## Calculated volume per atom and density of crystals that contain phosphorus

The volume per atom and density of 10 crystals that contain phosphorus were calculated with PBEsol by means of VASP. The values are reported in the table below.

```
crystal,volume per atom (Å³),density (g/cm³)
AlBPN (I2_12_12_1),11.163,3.08
Al7SbAs2P4 (Cm),22.243,3.12
Na2Zn2SbP (P4mm),21.047,4.33
BaSrPI (R3m),36.248,4.38
CrP2 (C2/m),12.245,5.15
ZrP2 (P6/mmm),15.922,5.32
SrZn2SbP (P3m1),23.144,5.33
ScNbP2 (Pmc2_1),15.528,5.34
HfNbP2 (P6_3mc),16.683,8.29
Ta2Co12P7 (P-6),10.921,9.31
```

For these crystals, knowledge of the density gives no clear indication of the volume per atom. The relation used throughout is that the density is the quotient of the mean atomic mass and the volume per atom. Masses are taken in u and volumes in Å³, and the factor 1.6605 gives the density in g/cm³.